### Crystals that contain silver: calculated net spin moment per atom, density and volume per atom

The table below lists the net spin moment per atom, density and volume per atom of 6 crystals that contain silver, calculated with LDA in SIESTA.

```
crystal     structure  net moment per atom (μB)  density (g/cm³)  volume per atom (Å³)
Co2CuAg         P-6m2                     0.748            10.09                  11.9
CoCuAgIr         P3m1                     0.453            13.51                  13.0
Co2CuAg3         P2/m                     0.546            10.38                  13.5
FeAg        CsCl type                     1.377             9.78                  13.9
Cr2CuAgSe4         Cm                     0.750             6.48                  19.0
MnAg2SnS4       I-42m                     0.561             4.94                  21.8
```

Where the density is higher, the volume per atom is usually smaller. The rule does not hold for every pair. Although CoCuAgIr has the higher density (13.51 g/cm³, compared with 10.09 g/cm³ for Co2CuAg), its volume per atom of 13.0 Å³ is larger than the 11.9 Å³ of Co2CuAg.

Although CoCuAgIr has the larger volume per atom, it is the denser of the two because its atoms are heavier on average, at 106 u against 72 u for Co2CuAg. Mean volume per atom: 12.8 Å³ for the 3 crystals that contain cobalt, 18.2 Å³ for all others. The volume per atom ranges from 11.9 Å³ for Co2CuAg to 21.8 Å³ for MnAg2SnS4.